**Crystals of space group I-4m2: minimum direct gap and mean nearest-neighbour distance**

Using Quantum ESPRESSO with PBE, the minimum direct gap and mean nearest-neighbour distance were calculated for 11 crystals of space group I-4m2, and the results are collected in the table below.

```
crystal     minimum direct gap (eV)  mean nearest-neighbour distance (Å)
Si5Sn                          0.31                                 2.42
VGaSi2O8                       1.40                                 1.69
LaNbSi2O8                      2.36                                 1.75
Mg2CdO3                        1.49                                 2.04
Si2Sn                          0.33                                 2.51
Be4CdSe5                       2.26                                 2.30
Mg2HgTe2Se                     0.71                                 2.73
MgCd2Se3                       1.05                                 2.64
Sc2GaInN4                      1.66                                 2.18
ZrSiO4                         3.48                                 1.84
GaIn2P3                        0.61                                 2.49
```

Crystals with a larger mean nearest-neighbour distance mostly have a smaller minimum direct gap, although this is a tendency and not a strict rule. Be4CdSe5 and VGaSi2O8 go against this tendency. Be4CdSe5 has the larger mean nearest-neighbour distance of the two (2.30 Å against 1.69 Å), but its minimum direct gap (2.26 eV) is larger than that of VGaSi2O8 (1.40 eV). If the table is split, the 4 crystals that contain oxygen give a mean minimum direct gap of 2.18 eV, and the remaining crystals give 0.99 eV.

Whether all of these crystals can be made is not something these calculations can show. Some of them exist only on paper.